### Table of elastic constant C11, mean nearest-neighbour distance, elastic constant C44 and lattice parameter c for crystals of the WC type

Calculated values of the elastic constant C11, mean nearest-neighbour distance, elastic constant C44 and lattice parameter c follow for 8 crystals of the WC type. The method is PET-MAD-S 1.6, and the program is UPET.

| crystal | C11 (GPa) | mean nearest-neighbour distance (Å) | C44 (GPa) | c (Å) |
|---|---|---|---|---|
| SrLa | 30.4 | 3.884 | 9.0 | 6.5172 |
| AuPt | 280.8 | 2.795 | 13.1 | 4.8743 |
| AuRu | 249.4 | 2.786 | 57.6 | 4.5833 |
| CuIr | 409.8 | 2.631 | 68.0 | 4.2592 |
| MoN | 416.8 | 2.182 | 90.0 | 2.8537 |
| WN | 556.0 | 2.187 | 91.5 | 2.8837 |
| CrN | 492.0 | 2.020 | 115.2 | 2.5865 |
| NbP | 262.8 | 2.545 | 165.8 | 3.3534 |

The highest elastic constant C44 belongs to NbP (165.8 GPa), the lowest elastic constant C44 to SrLa (9.0 GPa). In most cases, a crystal whose elastic constant C44 is higher has a smaller lattice parameter c.

NbP and MoN run against this tendency. NbP has the higher elastic constant C44, 165.8 GPa against 90.0 GPa, but its lattice parameter c, 3.3534 Å, is larger than the 2.8537 Å of MoN. The values CrN 115.2 GPa, MoN 90.0 GPa, WN 91.5 GPa show no steady trend in the elastic constant C44 down the group.